# Calculated electron affinity and effective hole mass of sheets that contain zirconium

The following table summarises the electron affinity and effective hole mass obtained so far for 14 sheets that contain zirconium. Every value comes from a calculation with PBE, run in VASP.

```
crystal     electron affinity (eV)  hole mass (mₑ)
ZrSe2                         5.12           0.179
Zr2Se3S                       5.20           0.188
Zr3Se5S                       5.12           0.195
ZrHfTiS6                      5.47           0.225
ZrHf2TiS8                     5.57           0.233
Zr3Se2S4                      5.22           0.251
ZrHf3S8                       5.17           0.260
Zr2TeSe3                      5.35           0.263
ZrS2                          5.26           0.264
ZrSnS4                        6.27           0.340
ZrHfTiSnS8                    5.65           0.353
Zr2PtSe2S4                    4.94           0.459
ZrTiPt2S8                     5.35           0.617
ZrPt2Se2S4                    4.75           1.358
```

Among these crystals, ZrPt2Se2S4 has the largest effective hole mass, at 1.358 mₑ, while ZrSe2 has the smallest, at 0.179 mₑ. Knowing the effective hole mass of a crystal in this table tells us little about its electron affinity. Taking the mean effective hole mass separately, we obtain 0.811 mₑ for the 3 crystals that contain platinum and 0.250 mₑ for all others.